**Calculated density, mean nearest-neighbour distance and formation energy for crystals that contain tantalum**

The table below lists the density, mean nearest-neighbour distance and formation energy of 10 crystals that contain tantalum, calculated with MACE-MPA-0 in MACE. The mean atomic mass column is derived from the formula of each crystal, not calculated.

| crystal | structure | mean atomic mass (u) | density (g/cm³) | mean nearest-neighbour distance (Å) | formation energy (eV/atom) |
|---|---|---|---|---|---|
| Ba2TaBiSe6 | Fm-3m | 113.84 | 6.0 | 2.8475 | -1.0220 |
| Ta2Mo3 | Fmmm | 129.95 | 12.9 | 2.7248 | -0.0550 |
| Ta2Te5 | I4/mmm | 142.84 | 4.7 | 2.6583 | 0.1635 |
| Ta5Si3 | I4/mcm | 123.63 | 13.0 | 2.5609 | -0.6202 |
| ZrTa3C4 | Pm-3m | 85.26 | 12.2 | 2.2623 | -0.7274 |
| TaNb2C3 | Cmmm | 67.13 | 9.8 | 2.2391 | -0.5790 |
| La3Ta2N3O4 | I-4m2 | 73.72 | 8.6 | 2.1815 | -2.4322 |
| TaNbAg2O6 | R32 | 58.56 | 7.7 | 2.0992 | -2.0367 |
| Lu2ScTaO7 | Ama2 | 62.53 | 8.3 | 2.0511 | -3.5727 |
| TaNbO4 | Pmmm | 56.31 | 7.7 | 2.0169 | -2.6806 |

A higher mean atomic mass mostly goes with a larger mean nearest-neighbour distance in this table. The trend does not hold for every pair. Ta2Te5 has the higher mean atomic mass (142.84 u against 113.84 u), yet its mean nearest-neighbour distance is smaller than that of Ba2TaBiSe6 (2.6583 Å against 2.8475 Å). Whether every crystal in the list can be made is not decided by such calculations. Some of them are purely hypothetical.